### Point defects in crystals that contain fluorine and their calculated defect formation energy and maximum gap near the Fermi level

The table below lists the defect formation energy and maximum gap near the Fermi level of 7 point defects in crystals that contain fluorine, calculated with PBEsol in Quantum ESPRESSO.

| crystal | crystal structure | defect | defect formation energy (eV) | max. gap near the Fermi level (eV) |
|---|---|---|---|---|
| Cs2SiF6 | Fm-3m | Cs vacancy, cell of 35 atoms | 7.1 | 7.375 |
| RbMgF3 | P6_3/mmc | Rb vacancy (site 1 of 2), cell of 29 atoms | 6.6 | 6.953 |
| CaHfO2F2 | R3m | F vacancy (7-fold site), cell of 23 atoms | 6.5 | 4.125 |
| Li2MnF6 | P4_2/mnm | F vacancy (site 1 of 2), cell of 35 atoms | 3.1 | 0.803 |
| K2AlF5 | P4/mmm | K interstitial, cell of 33 atoms | 1.4 | 6.211 |
| Cs2LiGaF6 | P-3m1 | Li interstitial, cell of 31 atoms | 1.1 | 6.004 |
| MnNi3F8 | P2/m | Mn-on-Ni antisite (site 1 of 2), cell of 24 atoms | -1.9 | 0.656 |

On the whole, the maximum gap near the Fermi level follows the defect formation energy: where the defect formation energy is higher, the maximum gap near the Fermi level is usually larger too. An exception is the F vacancy in CaHfO2F2: its defect formation energy (6.5 eV) is higher than that of the K interstitial in K2AlF5 (1.4 eV), yet its maximum gap near the Fermi level (4.125 eV) is smaller than that of the K interstitial in K2AlF5 (6.211 eV). The defect formation energy ranges from -1.9 eV for the Mn-on-Ni antisite in MnNi3F8 to 7.1 eV for the Cs vacancy in Cs2SiF6. With defect formation energies of 6.6 eV and 6.5 eV, the Rb vacancy in RbMgF3 and the F vacancy in CaHfO2F2 hardly differ in this respect, whereas their maximum gaps near the Fermi level of 6.953 eV and 4.125 eV do.

These are neutral defects. Their energies correspond to atoms being exchanged with the pure elements.